### Work function and density of states near the Fermi level across a set of films that contain tantalum

The table lists the work function and density of states near the Fermi level of 10 films that contain tantalum, all calculated with HSE06 in the unnamed code. All calculations start from structures previously relaxed with r2SCAN.

```
crystal        crystal structure    film  work function (eV)  DOS within 0.2 eV of the Fermi level (states/eV per atom)
Ta2N(10-11)                P-31m  10.0 Å                3.53                                                       0.41
Ta8W(100)                 I4/mmm   9.8 Å                3.80                                                       0.70
Ta6V7(10-11)                R-3m   8.5 Å                4.03                                                       0.72
Ta2Ni3(100)               P4/nmm   7.8 Å                4.12                                                       0.58
Ti2TaBi(110)              P4/mmm  12.3 Å                4.22                                                       0.51
Ta2AlC(10-10)           P6_3/mmc  13.3 Å                4.22                                                       0.34
TaSn2(101)                I4/mcm   8.6 Å                4.33                                                       0.35
Ta5CoMo4(110)             P4/mmm   9.0 Å                4.79                                                       0.62
Ta5RuW4(110)              P4/mmm   9.0 Å                4.84                                                       0.63
Ta2NbW5(100)              I4/mmm   6.8 Å                4.87                                                       0.70
```

In this table, the work function and the density of states near the Fermi level show no clear relation. On average, the density of states near the Fermi level is 0.68 states/eV per atom for the 3 crystals that contain tungsten and 0.50 states/eV per atom for the rest.